### Crystals that contain silicon with their calculated formation energy and minimum direct gap

Listed are 10 crystals that contain silicon and their formation energy and minimum direct gap. The calculations used LDA and were carried out in SIESTA 5.4.2. Unlike the other columns, the mean atomic mass needs no calculation. The formula fixes it.

<table>
<tr><th>crystal</th><th>structure</th><th>mean atomic mass (u)</th><th>formation energy (eV/atom)</th><th>minimum direct gap (eV)</th></tr>
<tr><td>Y2Ni2SiTe</td><td>R3m</td><td>75.15</td><td>-0.827</td><td>0.75</td></tr>
<tr><td>Cd2SiGeO6</td><td>R3</td><td>42.15</td><td>-2.173</td><td>2.26</td></tr>
<tr><td>Si5Ge</td><td>P3m1</td><td>35.51</td><td>0.007</td><td>1.38</td></tr>
<tr><td>ZrSiO4</td><td>F-43m</td><td>30.55</td><td>-3.216</td><td>5.21</td></tr>
<tr><td>SiAs2O7</td><td>P6_3/m</td><td>28.99</td><td>-1.692</td><td>3.03</td></tr>
<tr><td>Si3SnO8</td><td>C2</td><td>27.58</td><td>-2.617</td><td>3.50</td></tr>
<tr><td>MgSi2O4</td><td>Imma</td><td>20.64</td><td>-2.616</td><td>1.93</td></tr>
<tr><td>MgSiO3</td><td>Pnma</td><td>20.08</td><td>-3.136</td><td>6.25</td></tr>
<tr><td>MgSiO3</td><td>C2/c</td><td>20.08</td><td>-3.169</td><td>4.94</td></tr>
<tr><td>SiCO4</td><td>P321</td><td>17.35</td><td>-1.997</td><td>6.20</td></tr>
</table>

Si5Ge has the highest formation energy in the table, 0.007 eV/atom. The lowest formation energy belongs to ZrSiO4, at -3.216 eV/atom. There is a broad trend in the table. A larger minimum direct gap tends to go with a lower formation energy, though not in every case. Compare SiCO4 with Si3SnO8. With 6.20 eV against 3.50 eV, SiCO4 has the larger minimum direct gap. Its formation energy, however, is higher, at -1.997 eV/atom against -2.617 eV/atom. The tendency also fails for SiAs2O7 and MgSi2O4. With 3.03 eV against 1.93 eV, SiAs2O7 has the larger minimum direct gap, but its formation energy is higher: -1.692 eV/atom compared with -2.616 eV/atom for MgSi2O4.